This table records the effective electron mass, effective hole mass and electronic permittivity calculated for 7 crystals that contain oxygen. VASP was used with AM05 throughout. The calculations used structures previously relaxed with r2SCAN. Whether every crystal listed can actually be made was not shown by these calculations. Some exist only on paper.

| crystal | structure | electron mass (mₑ) | hole mass (mₑ) | electronic relative permittivity |
|---|---|---|---|---|
| AlCdNO | Pmc2_1 | 0.22 | 1.0 | 5.205 |
| CaAlNO | Pmc2_1 | 0.37 | 1.2 | 4.246 |
| La2YAl3O9 | P-3m1 | 0.51 | 0.8 | 4.778 |
| KLiNb2O6 | R3m | 0.83 | 1.6 | 5.164 |
| MgTiZnSnO6 | R3 | 0.97 | 1.5 | 4.779 |
| TaNbBi2O8 | P2 | 1.44 | 0.9 | 6.598 |
| ScAlO3 | R3c | 2.65 | 1.1 | 4.228 |

The calculated electronic permittivity was highest for TaNbBi2O8 (6.598) and lowest for ScAlO3 (4.228). The electronic permittivity and the effective electron mass appeared unrelated across the table.

Splitting the table into the 4 crystals that contain aluminium and the rest gave mean electronic permittivities of 4.614 and 5.514. Although CaAlNO and ScAlO3 were almost equal in electronic permittivity (4.246 and 4.228), their effective electron mass was not: 0.37 mₑ for CaAlNO and 2.65 mₑ for ScAlO3.